## Crystals of space group Pm that contain selenium: volume per atom, lattice parameter b and density

Calculations with PBE+D3(BJ) in VASP 6.6.1 provided the volume per atom, lattice parameter b and density for the 10 crystals of space group Pm that contain selenium in the following table.

| crystal | volume per atom (Å³) | b (Å) | density (g/cm³) |
|---|---|---|---|
| Re4Te5Se3 | 22.424 | 3.34 | 10.0 |
| TaW3Te2Se6 | 21.302 | 3.37 | 9.5 |
| W3MoTe4Se4 | 22.396 | 3.36 | 9.1 |
| NbW3Te2Se6 | 21.261 | 3.37 | 8.9 |
| WMo3Se8 | 20.190 | 3.28 | 7.6 |
| NbMoTe2Se2 | 22.865 | 3.35 | 7.3 |
| Zr2Hf2Te3Se5 | 25.992 | 3.77 | 7.0 |
| BiSb3Te4Se2 | 30.135 | 4.22 | 6.8 |
| Sn4Te5SeS2 | 27.431 | 4.05 | 6.3 |
| ZrSnSe3S | 24.727 | 3.74 | 5.4 |

There is a tendency for the volume per atom to be larger where the lattice parameter b is larger. Compared with Re4Te5Se3, NbW3Te2Se6 has the larger lattice parameter b (3.37 Å against 3.34 Å), but its volume per atom, 21.261 Å³, is smaller than the 22.424 Å³ of Re4Te5Se3.